The table lists lattice parameter a, elastic constant C33, estimated Vickers hardness and band gap for 14 crystals of space group P-4m2 that contain arsenic, calculated with PBEsol in VASP 6.6.1.

```
crystal       a (Å)  C33 (GPa)  estimated Vickers hardness (GPa)  band gap (eV)
GaAl3As4     4.0168     107.90                              6.08          1.333
In3AsP2      4.2094      88.92                              4.60          0.211
GaIn3As4     4.2302      84.38                              4.31          0.000
Ga2AsP       3.9226     121.08                              7.25          1.046
InBAs2       3.7357     155.03                              6.51          0.000
In4SbAsP2    4.3085      79.55                              3.92          0.000
Al4As3P      3.9807     112.11                              6.18          1.217
Al3GaSb2As2  4.1919      89.29                              5.12          0.744
In6SbAs2P3   4.2843      81.50                              4.07          0.000
Ga3AlAs4     4.0135     108.31                              6.38          0.740
Al2Ga2Sb3As  4.2645      86.60                              4.76          0.441
Al2Ga2SbAs3  4.1002     100.12                              5.61          0.656
In4Sb3As     4.5368      64.12                              3.25          0.000
Al4AsP3      3.9079     121.84                              6.67          1.256
```

In most cases a higher elastic constant C33 comes with a higher estimated Vickers hardness. Not every pair follows this. For InBAs2 the elastic constant C33 is 155.03 GPa, for Ga2AsP it is 121.08 GPa, yet the estimated Vickers hardness of InBAs2, at 6.51 GPa, is lower than the 7.25 GPa of Ga2AsP.